### Calculated mean nearest-neighbour distance, formation energy, Poisson's ratio and maximum zone-centre phonon frequency without LO shift of crystals that contain sulfur

For each of 9 crystals that contain sulfur, the table shows the mean nearest-neighbour distance, formation energy, Poisson's ratio and maximum zone-centre phonon frequency without LO shift. These figures were computed with PET-OMat-S+D3(BJ), using UPET 0.3.1.

```
crystal      structure  mean nearest-neighbour distance (Å)  formation energy (eV/atom)  Poisson's ratio  max. phonon at Γ, no LO shift (cm⁻¹)
MoTeS              R3m                                 2.52                       -0.60             0.28                                427.01
GaIn3Se2S2        P3m1                                 2.56                       -0.53             0.28                                281.26
Sn5Se7S3            Cm                                 2.66                       -0.42             0.28                                295.62
As2Se3S11          P-1                                 2.20                        0.15             0.27                                414.41
Hf2Sn2Se5S3         Cm                                 2.62                       -0.95             0.25                                310.17
Al8Se5S3            Cm                                 2.38                       -0.74             0.25                                471.45
Ga3InS4           P3m1                                 2.40                       -0.67             0.24                                342.66
WMoSe3S         Pmn2_1                                 2.47                       -0.71             0.23                                400.46
ZrHf2TiS8         P2/m                                 2.49                       -1.61             0.23                                344.42
```

The maximum zone-centre phonon frequency without LO shift is highest for Al8Se5S3, at 471.45 cm⁻¹, and lowest for GaIn3Se2S2, at 281.26 cm⁻¹. Crystals with a higher maximum zone-centre phonon frequency without LO shift tend to have a smaller mean nearest-neighbour distance. Compare MoTeS with Ga3InS4. With 427.01 cm⁻¹ against 342.66 cm⁻¹, MoTeS has the higher maximum zone-centre phonon frequency without LO shift. Its mean nearest-neighbour distance, however, is larger, at 2.52 Å against 2.40 Å.